The table lists 7 bismuth-doped crystals with their substitution energy, maximum gap near the Fermi level, distance to the site's neighbours and change in volume per atom. All values were calculated with r2SCAN in the unnamed plane-wave code.

```
crystal	crystal structure	defect	substitution energy (eV)	max. gap near the Fermi level (eV)	mean distance to neighbours (Å)	change in volume (%)
Y4Te4SeS	Imm2	Bi-doped, cell of 30 atoms	2.34	0.315	3.2025	0.47
Ag2O3	Fdd2	Bi-doped, cell of 30 atoms	-2.48	0.376	2.2211	1.67
In2S3	R-3c	Bi-doped, cell of 40 atoms	1.17	0.976	2.7751	1.50
Ga2TeS2	I4_1md	Bi-doped, cell of 40 atoms	1.24	1.183	2.7122	0.13
Al2CuAgTe4	I-4	Bi-doped, cell of 32 atoms	1.79	1.230	2.7198	0.50
TiZnO3	R3c	Bi-doped, cell of 40 atoms	7.86	1.454	2.1406	3.34
MgSiO3	C2/c	Bi-doped, cell of 40 atoms	8.01	3.225	2.0895	5.02
```

Crystals with a larger maximum gap near the Fermi level mostly have a smaller distance to the site's neighbours. This is a tendency, and exceptions occur. Against the trend, the distance to the site's neighbours of Bi-doped Al2CuAgTe4 is larger than that of Bi-doped Ag2O3, at 2.7198 Å against 2.2211 Å. This holds although the maximum gap near the Fermi level of Bi-doped Al2CuAgTe4 is larger, at 1.230 eV against 0.376 eV. Among these crystals, the maximum gap near the Fermi level is largest for Bi-doped MgSiO3 (3.225 eV). It is smallest for Bi-doped Y4Te4SeS (0.315 eV). The pure elements serve as the source and sink of exchanged atoms. All defects are neutral.